**Calculated densities of states near the Fermi level of crystals that contain platinum**

To get a feel for how such data can be read, we start from a table of 17 crystals that contain platinum. Their densities of states near the Fermi level were calculated with PBEsol in FLEUR MaX-R8.1. Before these calculations, the crystal structures had already been relaxed with a different method, PBE. The mean atomic mass is listed only for comparison, since it can be found from the formula without any calculation.

| crystal | structure | mean atomic mass (u) | DOS within 0.2 eV of the Fermi level (states/eV per atom) |
|---|---|---|---|
| PdPtSbI | P3m1 | 137.54 | 0.41 |
| CoPt | CsCl type | 127.01 | 1.71 |
| FeCoPt2 | F-43m | 126.23 | 1.09 |
| Fe3CoPt4 | C2/m | 125.85 | 0.66 |
| PtIrSiGe | Pm | 122.00 | 0.16 |
| AgPtRu3 | R3m | 121.23 | 1.12 |
| Pt4Si3Ge | Pm | 117.15 | 0.25 |
| LiZnPt2 | P4/mmm | 115.62 | 0.25 |
| Ga2Pt | antifluorite | 111.51 | 0.42 |
| PdPtSi | P-62m | 109.86 | 0.19 |
| Cu2Pt | Immm | 107.39 | 0.43 |
| Fe2Ni5Pt3 | P4/mmm | 99.04 | 1.15 |
| GaNiCuPt | F-43m | 96.76 | 0.55 |
| Mn5Co3Pt2 | P4/mmm | 84.16 | 0.85 |
| Ni3PtSiGe3 | Pm | 77.14 | 0.34 |
| Fe4Co3Pt | P4/mmm | 74.41 | 0.91 |
| TiPd2PtSi4 | Pm | 71.02 | 0.54 |

Knowing the density of states near the Fermi level of a crystal in this table does not tell us much about its mean atomic mass, since the two show no clear relation here. Of all the crystals listed, CoPt has the highest density of states near the Fermi level (1.71 states/eV per atom) and PtIrSiGe the lowest (0.16 states/eV per atom). If we separate the crystals that contain cobalt from the others, we find a mean density of states near the Fermi level of 1.04 states/eV per atom for these 5 and 0.48 states/eV per atom for the remaining ones.